### Results for sheets that contain tin: mean nearest-neighbour distance and effective hole mass

This table holds calculated mean nearest-neighbour distance and effective hole mass for 7 sheets that contain tin. The calculations were done in CP2K at the PBE+D3(BJ) level.

```
crystal,form,mean nearest-neighbour distance (Å),hole mass (mₑ)
SnS2,2 layers,2.5995,1.341
Sn2SeS3,2 layers,2.6304,0.451
SnSeS,single layer,2.6570,0.361
GeSnS4,2 layers,2.4694,0.591
SnSe2,2 layers,2.7471,0.331
GeSn3S8,single layer,2.5289,0.424
GeSn2Se6,single layer,2.6526,0.398
```

No crystal in the table exceeds the mean nearest-neighbour distance of SnSe2, which is 2.7471 Å, and none falls below that of GeSnS4, which is 2.4694 Å. In most cases, the crystals with a larger effective hole mass are those with a smaller mean nearest-neighbour distance. One exception is SnS2. Its effective hole mass is larger than that of GeSnS4 (1.341 mₑ against 0.591 mₑ), and still its mean nearest-neighbour distance, at 2.5995 Å, is larger than that of GeSnS4, at 2.4694 Å.